The table below lists the formation energy, density of states near the Fermi level, volume per atom and density of 20 crystals of space group P-3m1, all calculated with PBE in CP2K 2026.2.

| crystal | formation energy (eV/atom) | DOS within 0.2 eV of the Fermi level (states/eV per atom) | volume per atom (Å³) | density (g/cm³) |
|---|---|---|---|---|
| Ni2Bi3 | 0.21 | 0.7 | 23.711 | 10.4 |
| Ru2W | 0.20 | 1.0 | 14.942 | 14.3 |
| ZrTi | 0.05 | 1.1 | 20.441 | 5.6 |
| Nb2W | -0.02 | 0.9 | 17.382 | 11.8 |
| ZrHf | -0.02 | 0.9 | 23.057 | 9.7 |
| LiAg2 | -0.12 | 0.3 | 16.948 | 7.3 |
| SrAl2Ga2 | -0.19 | 0.5 | 24.736 | 3.8 |
| Ni2RuSi6 | -0.30 | 0.3 | 14.029 | 5.1 |
| Ni2PtSi6 | -0.32 | 0.3 | 14.496 | 6.1 |
| HfNbC2 | -0.38 | 0.3 | 12.412 | 9.9 |
| Co2NiSi6 | -0.39 | 0.2 | 12.930 | 4.9 |
| HfTaC2 | -0.47 | 0.3 | 12.411 | 12.8 |
| ZrWMo2N4 | -0.62 | 0.4 | 10.688 | 10.2 |
| HfWN2 | -0.86 | 0.2 | 10.923 | 14.8 |
| TaNbN2 | -1.18 | 0.2 | 10.728 | 11.7 |
| HfTi2CN2 | -1.57 | 0.3 | 10.597 | 8.2 |
| Zr2TiN3 | -1.79 | 0.4 | 11.283 | 6.7 |
| Hf2CO | -1.79 | 0.2 | 12.141 | 13.2 |
| HfTi2N3 | -1.83 | 0.4 | 10.298 | 8.5 |
| YSc2N3 | -1.87 | 0.0 | 12.588 | 4.9 |

There is a general tendency for the formation energy to increase along with the volume per atom, with some departures from it. The trend does not hold for YSc2N3 and ZrWMo2N4. Although the volume per atom of YSc2N3 is larger (12.588 Å³ compared with 10.688 Å³), its formation energy of -1.87 eV/atom is lower than the -0.62 eV/atom of ZrWMo2N4. With volumes per atom of 10.688 Å³ and 10.597 Å³, ZrWMo2N4 and HfTi2CN2 are nearly alike in this respect, but their formation energies, -0.62 eV/atom and -1.57 eV/atom, are clearly apart. The volume per atom is largest for SrAl2Ga2 and smallest for HfTi2N3, with values of 24.736 Å³ and 10.298 Å³ respectively.